The density of states near the Fermi level and mean nearest-neighbour distance of crystals that contain tantalum

For 11 crystals that contain tantalum, the table gives the density of states near the Fermi level and mean nearest-neighbour distance as calculated with LAK. The calculations were run in VASP.

| crystal | DOS within 0.2 eV of the Fermi level (states/eV per atom) | mean nearest-neighbour distance (Å) |
|---|---|---|
| KTaS3 (cubic perovskite) | 0.230 | 2.6389 |
| HfTa2NbC4 (R3m) | 0.273 | 2.2563 |
| Ta2C (P-31m) | 0.300 | 2.1969 |
| TaMoN2 (P6_3/mmc) | 0.335 | 2.2030 |
| ZrTaN2 (P-6m2) | 0.373 | 2.2460 |
| TaN (rock salt) | 0.406 | 2.2192 |
| TaPd (P4/nmm) | 0.463 | 2.7339 |
| HfTaC2 (P-6m2) | 0.556 | 2.2706 |
| TaW (Cmmm) | 0.768 | 2.8060 |
| TaCo2Ru (P4/mmm) | 0.844 | 2.6529 |
| Ta3Mo (Fm-3m) | 1.107 | 2.8684 |

- The mean nearest-neighbour distance mostly follows the density of states near the Fermi level, so that a higher density of states near the Fermi level tends to come with a larger mean nearest-neighbour distance.
- One exception is TaN compared with KTaS3: its density of states near the Fermi level is higher, 0.406 states/eV per atom against 0.230 states/eV per atom, but its mean nearest-neighbour distance of 2.2192 Å is smaller than the 2.6389 Å of KTaS3.
- The largest mean nearest-neighbour distance in the table belongs to Ta3Mo (2.8684 Å), and the smallest to Ta2C (2.1969 Å).